Here are 19 crystals of space group P-3m1, and for each one we've got the maximum zone-centre phonon frequency without LO shift, minimum optical phonon frequency and mean nearest-neighbour distance, computed with PBEsol using the unnamed code.

| crystal | max. phonon at Γ, no LO shift (cm⁻¹) | min. optical phonon at Γ (cm⁻¹) | mean nearest-neighbour distance (Å) |
|---|---|---|---|
| Sb2O3 | 441 | −149.5 | 2.26 |
| Cu2AuCl3 | 225 | −68.0 | 2.50 |
| TlIr2Si2 | 401 | −55.9 | 2.41 |
| Al5Cu | 323 | 19.3 | 2.70 |
| Sn3Te2Se | 142 | 30.4 | 3.06 |
| Pd3PtTe4 | 179 | 42.8 | 2.78 |
| In2Au2Pd | 157 | 48.3 | 2.74 |
| K2RhF6 | 577 | 55.9 | 2.12 |
| Cu2Sn3 | 167 | 63.2 | 2.68 |
| Ti3Mo3P4C2 | 571 | 78.3 | 2.33 |
| CuAuSn2 | 210 | 84.0 | 2.67 |
| Ta2NbGe3 | 255 | 86.2 | 2.60 |
| Ga3Cu2 | 232 | 88.8 | 2.46 |
| AgPdSn2 | 193 | 91.8 | 2.74 |
| Cu3Pt2 | 262 | 94.8 | 2.46 |
| Ta4W5 | 200 | 105.4 | 2.73 |
| Zr2HfCN2 | 596 | 114.6 | 2.26 |
| CrMoN2 | 651 | 183.2 | 2.05 |
| AlWN2 | 720 | 216.2 | 2.06 |

Of all the crystals listed, Sn3Te2Se comes out with the largest mean nearest-neighbour distance, 3.06 Å, while CrMoN2 has the smallest, 2.05 Å. Crystals with a higher maximum zone-centre phonon frequency without LO shift mostly have a smaller mean nearest-neighbour distance. Al5Cu and Cu2AuCl3 don't follow the trend. The maximum zone-centre phonon frequency without LO shift of Al5Cu is 323 cm⁻¹, that of Cu2AuCl3 225 cm⁻¹, yet Al5Cu has the larger mean nearest-neighbour distance: 2.70 Å against 2.50 Å. AgPdSn2 and Cu2Sn3 don't follow it either: AgPdSn2 has the higher maximum zone-centre phonon frequency without LO shift, 193 cm⁻¹ to 167 cm⁻¹ for Cu2Sn3, but a mean nearest-neighbour distance of 2.74 Å, which is larger than the 2.68 Å of Cu2Sn3. Keep in mind what a negative entry means here. It is an imaginary phonon frequency, and it signals that the crystal is not stable in the form we computed.